The following table gives calculated values for 6 crystals that contain molybdenum: the minimum direct gaps, obtained with LDA in GPAW. The structures used here come from an earlier relaxation with PBE+D3(BJ). Of the listed quantities, the mean atomic mass is the one that does not depend on the calculations, since the formula determines it.

```
crystal,structure,minimum direct gap (eV),mean atomic mass (u)
WMoS4,Pmmn,1.39,68.0
MoSeS,R3m,1.65,69.0
W3MoSe2S6,Cm,1.42,83.1
WMo3Se5S3,P3m1,1.45,80.2
W2Mo2TeSe7,Pm,0.89,103.3
WMoSe4,Pmma,1.02,99.3
```

Of the crystals in the table, MoSeS has the largest minimum direct gap (1.65 eV) and W2Mo2TeSe7 has the smallest minimum direct gap (0.89 eV). Crystals with a higher mean atomic mass tend to have a smaller minimum direct gap, though not without exception. The trend does not hold for WMo3Se5S3 and WMoS4. Although WMo3Se5S3 has the higher mean atomic mass, 80.2 u compared with 68.0 u, its minimum direct gap of 1.45 eV is larger than that of WMoS4, 1.39 eV.